Defect formation energy and maximum shift of a host atom of point defects in crystals that contain nitrogen

We ran PET-OMat-S+D3(BJ) calculations in UPET 0.3.1 for 15 point defects in crystals that contain nitrogen. The table shows the resulting defect formation energy and maximum shift of a host atom.

| crystal | crystal structure | defect | defect formation energy (eV) | max. shift of a host atom (Å) |
|---|---|---|---|---|
| GaAl3N4 | P-43m | N vacancy, cell of 31 atoms | 4.1 | 0.1 |
| LiH2N | I-4 | H vacancy (site 1 of 2), cell of 63 atoms | 2.4 | 0.6 |
| Ga3AlN4 | Cm | Ga vacancy (site 3 of 6), cell of 31 atoms | 7.6 | 0.2 |
| AlN | wurtzite | N vacancy, cell of 47 atoms | 1.6 | 0.0 |
| ZrNCl | R-3m | Cl interstitial, cell of 25 atoms | 2.4 | 0.6 |
| Ga2PN | P3m1 | N-on-P antisite (site 2 of 3), cell of 36 atoms | -0.8 | 0.4 |
| SiGe5N8 | Cc | N vacancy (site 2 of 8), cell of 27 atoms | 3.5 | 0.2 |
| Hf3N4 | Fd-3m | Hf interstitial, cell of 29 atoms | 8.0 | 0.5 |
| Al3InN4 | P-43m | N interstitial, cell of 33 atoms | 3.7 | 0.7 |
| Sr3GaN3 | P6_3/m | N vacancy, cell of 27 atoms | 1.5 | 0.2 |
| ScAl2In3N6 | Cm | In-on-Al antisite (site 2 of 2), cell of 36 atoms | 2.6 | 0.2 |
| V3Ga3N8 | Pm | H interstitial, cell of 29 atoms | -1.1 | 0.5 |
| Si3Ge3N8 | Pm | Ge vacancy (site 2 of 3), cell of 41 atoms | 9.0 | 0.2 |
| Ge5SnN8 | Pm | N vacancy (site 4 of 8), cell of 27 atoms | 2.5 | 0.1 |
| Sc3InN4 | Pm-3m | In-on-Sc antisite, cell of 32 atoms | 4.5 | 0.1 |

The highest defect formation energy in the table belongs to the Ge vacancy in Si3Ge3N8, at 9.0 eV. The lowest belongs to the H interstitial in V3Ga3N8, at -1.1 eV. Sorting by defect formation energy does not bring any clear order into the maximum shift of a host atom. The defects are neutral. Their energies are for atoms exchanged with the pure elements.